For 9 crystals of the ReO3 type, the following table gives the band gap and lattice parameter a as calculated with r2SCAN in VASP.

| crystal | band gap (eV) | a (Å) |
|---|---|---|
| YF3 | 7.974 | 4.35 |
| LaF3 | 7.601 | 4.67 |
| ScF3 | 6.968 | 4.04 |
| AlCl3 | 1.390 | 4.64 |
| Li3N | 1.154 | 3.87 |
| Au3N | 0.431 | 4.28 |
| Na3N | 0.000 | 4.70 |
| CoH3 | 0.000 | 3.11 |
| WSe3 | 0.000 | 4.91 |

- Across the table, the lattice parameter a gives no clear indication of the band gap.
- Although LaF3 and Na3N share almost the same lattice parameter a (4.67 Å and 4.70 Å), their band gap is clearly different, 7.601 eV and 0.000 eV.
- For the crystals that contain fluorine, 3 in number, the mean band gap is 7.514 eV, while the remaining crystals average 0.496 eV.
- The series ScF3 6.968 eV, YF3 7.974 eV, LaF3 7.601 eV replaces one element by the next one down its group, but the band gap does not change in one direction throughout.